# Calculated formation energy, minimum direct gap and mean nearest-neighbour distance of crystals that contain gallium

Listed here are 13 crystals that contain gallium together with their formation energy, minimum direct gap and mean nearest-neighbour distance. The calculations used WC as implemented in SIESTA. Such calculations leave open whether all of these crystals can be made, since some exist only on paper.

| crystal | formation energy (eV/atom) | minimum direct gap (eV) | mean nearest-neighbour distance (Å) |
|---|---|---|---|
| Lu2AlGaO6 (Cm) | -3.04 | 3.1 | 1.940 |
| ScGaN2 (R-3m) | -1.30 | 2.8 | 2.175 |
| ScGa2InO6 (R3) | -2.29 | 2.8 | 1.985 |
| Ga2O3 (R-3c) | -1.94 | 2.7 | 1.942 |
| Sc2GaN3 (Immm) | -1.63 | 1.7 | 2.180 |
| Sc5Ga2N7 (R-3m) | -1.75 | 1.3 | 2.199 |
| Ga2AsP (R3m) | -0.35 | 0.9 | 2.397 |
| AlGa3As3P (Cm) | -0.38 | 0.9 | 2.425 |
| Y2GaN3 (I4/mmm) | -1.41 | 0.7 | 2.209 |
| AlGaAu2S4 (I-4) | -0.48 | 0.5 | 2.341 |
| GaIn3P4 (R3m) | -0.22 | 0.5 | 2.488 |
| Ga3CuP2Se2 (P-4m2) | -0.39 | 0.4 | 2.383 |
| GaInAsP (Pmm2) | -0.26 | 0.2 | 2.468 |

The mean nearest-neighbour distance is largest for GaIn3P4 and smallest for Lu2AlGaO6, at 2.488 Å and 1.940 Å respectively. On the whole, formation energy follows mean nearest-neighbour distance: where the mean nearest-neighbour distance is larger, the formation energy tends to be higher. Compare Sc5Ga2N7 with ScGaN2. Sc5Ga2N7 has the larger mean nearest-neighbour distance, 2.199 Å against 2.175 Å, and still its formation energy of -1.75 eV/atom is lower than the -1.30 eV/atom of ScGaN2.